**Calculated Poisson's ratio, minimum optical phonon frequency, Debye temperature and shear modulus for crystals that contain mercury**

The table below lists the Poisson's ratio, minimum optical phonon frequency, Debye temperature and shear modulus of 8 crystals that contain mercury, all of which I calculated with PET-OMat-S in UPET.

| crystal | structure | Poisson's ratio | min. optical phonon at Γ (cm⁻¹) | elastic Debye temperature (K) | shear modulus (GPa) |
|---|---|---|---|---|---|
| NaAlHg2S4 | I-42m | 0.3655 | 15.60 | 190 | 13.2 |
| MgAg2HgAs2S6 | P1 | 0.2817 | 27.50 | 201 | 14.0 |
| CuAgHgGeS4 | Ama2 | 0.3727 | 20.51 | 199 | 14.8 |
| MgHg4Se5 | I-4m2 | 0.3396 | 22.07 | 160 | 14.9 |
| MgTaHg6 | P-6m2 | 0.3896 | -30.10 | 129 | 15.5 |
| ZnHg2Te3 | Imm2 | 0.3021 | 24.82 | 156 | 15.9 |
| MgHgS2 | P-4m2 | 0.3491 | 54.02 | 219 | 17.5 |
| Mn2Al4NiHg | Pmmm | 0.3229 | 45.32 | 358 | 47.1 |

Where one crystal has a higher minimum optical phonon frequency than another, its Debye temperature is usually higher too. The Debye temperature of ZnHg2Te3 is lower than that of NaAlHg2S4 (156 K against 190 K), even though ZnHg2Te3 has the higher minimum optical phonon frequency (24.82 cm⁻¹ against 15.60 cm⁻¹). No crystal here exceeds the minimum optical phonon frequency of MgHgS2, which is 54.02 cm⁻¹, and none falls below that of MgTaHg6, which is -30.10 cm⁻¹.

I list imaginary phonon frequencies in the table as negative numbers. Any such entry shows that the structure, as given, is not stable. These calculations say nothing about whether each crystal can be made. Some of them exist only on paper.